### Calculated formation energy and band gap of crystals that contain scandium

The table lists 8 crystals that contain scandium with their formation energy and band gap. All values come from PBEsol calculations run in VASP 6.6.1.

| crystal | structure | formation energy (eV/atom) | band gap (eV) |
|---|---|---|---|
| Sc3Al4GaN8 | Cm | -1.428 | 3.120 |
| YSc8AlN10 | Cmmm | -1.917 | 0.000 |
| Sc3GaC | Pm-3m | -0.708 | 0.000 |
| ScZr4AlN2 | P-6m2 | -1.099 | 0.000 |
| Sc2Nb2AlGa3Sb4 | Cm | -0.338 | 0.000 |
| CsScBrCl2 | P4/mmm | -1.921 | 0.000 |
| ScCuS2 | P-4m2 | -1.168 | 1.266 |
| Sc2NbPbO6 | R32 | -2.564 | 0.000 |

Sc2Nb2AlGa3Sb4 has the highest formation energy here, -0.338 eV/atom. Sc2NbPbO6 has the lowest, -2.564 eV/atom. Put the band gap next to the formation energy. No clear pattern shows up in this set.